For 18 films that contain tin, we collect here the surface energy and net spin moment per atom as calculated with PBEsol using VASP.

```
crystal          crystal structure    film  surface energy (J/m²)  net moment per atom (μB)
FeSn(10-10)                 P6/mmm  12.0 Å                    1.3                      0.98
MnRh2Sn(110)               Heusler   8.8 Å                    1.6                      1.10
TiCo2Sn(110)               Heusler   4.2 Å                    1.7                      0.00
CoSn2(101)                  I4/mcm   4.1 Å                    1.0                      0.17
MnCoSn(11-20)             P6_3/mmc   6.4 Å                    1.6                      1.33
VRh2Sn(100)                 I4/mmm   8.0 Å                    2.1                      0.19
MnAl2FeSn2(001)              P-4m2  12.0 Å                    1.0                      0.32
Mn2CuSn(100)                  Ama2   6.4 Å                    1.4                      1.45
VGeSn(010)                    Fdd2   9.0 Å                    1.1                      0.26
ZnCo2Sn(110)                P4/mmm   8.6 Å                    1.3                      0.04
VCo2Sn(110)                Heusler   6.3 Å                    1.8                      0.11
CoRu2Sn(110)               Heusler   6.5 Å                    1.9                      0.50
MnCoSn2(110)               Heusler   8.9 Å                    0.4                      1.01
CrSnO4(100)                   Cmmm  13.0 Å                    1.1                      0.33
Ti3Sn(110)                   Fm-3m   9.2 Å                    1.6                      0.10
CrSn2(0001)                 P6_422   9.9 Å                    0.6                      1.00
MnNi2Sn(110)               Heusler   4.2 Å                    1.5                      1.12
ThCo2Sn2(100)               P4/nmm   4.4 Å                    1.1                      0.03
```

At one end of the range sits Mn2CuSn(100), with a net spin moment per atom of 1.45 μB. At the other end is TiCo2Sn(110), with 0.00 μB. No obvious connection between the surface energy and the net spin moment per atom emerges from these values. On average, the net spin moment per atom comes to 1.05 μB for the 6 crystals that contain manganese and to 0.31 μB for the others.